### Density of states near the Fermi level and maximum atomic spin moment in crystals that contain nickel

Calculated with PBE in GPAW 26.7.0: density of states near the Fermi level and maximum atomic spin moment of 8 crystals that contain nickel.

<table>
<tr><th>crystal</th><th>structure</th><th>DOS within 0.2 eV of the Fermi level (states/eV per atom)</th><th>max. spin moment of an atom (μB)</th></tr>
<tr><td>MnNiO2</td><td>I4_1/amd</td><td>0.6</td><td>4.107</td></tr>
<tr><td>Fe3NiN</td><td>Pm-3m</td><td>1.0</td><td>2.426</td></tr>
<tr><td>AlNi6Ru</td><td>P4/mmm</td><td>1.1</td><td>1.311</td></tr>
<tr><td>KNi2S2</td><td>I4/mmm</td><td>1.2</td><td>0.346</td></tr>
<tr><td>CoNi2Pt</td><td>Pmmm</td><td>1.2</td><td>1.878</td></tr>
<tr><td>FeCo2Ni2Ru</td><td>Pm</td><td>1.3</td><td>2.357</td></tr>
<tr><td>VNiSi</td><td>half-Heusler</td><td>1.3</td><td>0.790</td></tr>
<tr><td>MnNi6Pt</td><td>P4/mmm</td><td>1.5</td><td>3.271</td></tr>
</table>

Of all entries, MnNi6Pt shows the highest density of states near the Fermi level (1.5 states/eV per atom) and MnNiO2 the lowest (0.6 states/eV per atom). In this table, density of states near the Fermi level and maximum atomic spin moment show no clear relation.